### Computed mean nearest-neighbour distance, elastic constant C11 and shear modulus for a set of crystals of three elements

The table below lists the mean nearest-neighbour distance, elastic constant C11 and shear modulus of 16 crystals of three elements, calculated with MACE-MPA-0 in MACE.

```
crystal               mean nearest-neighbour distance (Å)  C11 (GPa)  shear modulus (GPa)
Pt3P2Se2 (I2_13)                                   2.3021       92.9                   18
MnZnO2 (P3m1)                                      2.0282      153.5                   28
Ni2PtSi6 (I4/mmm)                                  2.3832      192.7                   32
In4AsP3 (R-3m)                                     2.7612      117.4                   33
Al2Ni7Sn2 (P-6m2)                                  2.4236      229.5                   41
Sc6Ga2O (Fm-3m)                                    2.3893      123.8                   47
NaTa2O6 (Fd-3m)                                    2.1399      145.5                   56
Cu9Pt2Rh (P4/mmm)                                  2.6258      185.1                   56
AlIn2N3 (I-4m2)                                    2.0537      233.1                   61
VCo4Si10 (I4/mmm)                                  2.3310      236.9                   66
Al5CoNi4 (P4/m)                                    2.4832      275.8                   76
Zr3Mo2Si3 (P6_3/mcm)                               2.6811      300.1                   80
MnCoP (P-62m)                                      2.2531      271.0                   99
AlFeCo2 (P4/mmm)                                   2.4649      294.4                  108
Ta2RuW (P4/mmm)                                    2.7791      465.7                  116
CoNiB2 (P4/mmm)                                    2.1388      531.9                  133
```

- Of the crystals listed, CoNiB2 has the highest elastic constant C11 (531.9 GPa) and Pt3P2Se2 the lowest (92.9 GPa).
- The elastic constant C11 and the shear modulus broadly move together: crystals with a higher elastic constant C11 mostly show a higher shear modulus.
- For Ni2PtSi6 and Sc6Ga2O the pattern is reversed: Ni2PtSi6 has the higher elastic constant C11 (192.7 GPa vs 123.8 GPa) but the lower shear modulus (32 GPa vs 47 GPa).